The following table reports calculated minimum optical phonon frequency and heat capacity at 300 K for 9 crystals of space group Imm2, obtained with PBEsol in VASP.

```
crystal   min. optical phonon at Γ (cm⁻¹)  isobaric heat capacity at 300 K (J/(K·mol of atoms))
AlNiCu                              181.9                                                  23.5
Al2InAs3                             64.9                                                  22.7
Al2InP3                              86.7                                                  21.3
Al3AsP2                             105.9                                                  21.2
Ga2InSb3                             42.8                                                  24.0
SiC                                 301.8                                                  14.7
SiSn                                 61.9                                                  22.5
B3PN2                               356.6                                                  11.5
B3Sb2As                             121.9                                                  18.3
```

The highest minimum optical phonon frequency in the table belongs to B3PN2 (356.6 cm⁻¹) and the lowest minimum optical phonon frequency to Ga2InSb3 (42.8 cm⁻¹). The minimum optical phonon frequency and the heat capacity at 300 K are inversely correlated: where the minimum optical phonon frequency is higher, the heat capacity at 300 K is usually lower. For AlNiCu and Al2InP3 the trend is reversed: AlNiCu has the higher minimum optical phonon frequency of the two (181.9 cm⁻¹ against 86.7 cm⁻¹), while its heat capacity at 300 K is higher (23.5 J/(K·mol of atoms) against 21.3 J/(K·mol of atoms)). A mean minimum optical phonon frequency of 64.8 cm⁻¹ is found for the 3 crystals that contain indium, and one of 188.3 cm⁻¹ for all others.